# Minimum direct gap and effective electron mass for a set of crystals that contain cadmium

Values of minimum direct gap and effective electron mass for 6 crystals that contain cadmium are given below. They were calculated with SIESTA at the PW91 level. Relaxation of the structures was done earlier with r2SCAN, not with the method used here. The atomic mass column is taken from the formula. It was not calculated.

\begin{tabular}{lrrrr}
\hline
crystal & structure & minimum direct gap (eV) & mean atomic mass (u) & electron mass (mₑ) \\
\hline
Tl2CdSe2O6 & R-3m & 3.049 & 70.5 & 0.850 \\
Cs2CdSe2O6 & R-3m & 3.803 & 57.5 & 0.612 \\
ZnCd7Se8 & P3m1 & 0.718 & 92.8 & 0.070 \\
Na2CdSe2O6 & R-3m & 4.022 & 37.5 & 0.615 \\
Rb2CdSe2O6 & R-3m & 3.928 & 48.8 & 0.623 \\
K2CdSe2O6 & R-3m & 4.010 & 40.4 & 0.624 \\
\hline
\end{tabular}

The minimum direct gap and the mean atomic mass put the crystals in exactly opposite orders. Consider Na2CdSe2O6 4.022 eV, K2CdSe2O6 4.010 eV, Rb2CdSe2O6 3.928 eV, Cs2CdSe2O6 3.803 eV. Only one element differs, moving down a group, and the minimum direct gap falls throughout. Na2CdSe2O6 has the largest minimum direct gap in the table, at 4.022 eV. ZnCd7Se8 has the smallest, at 0.718 eV.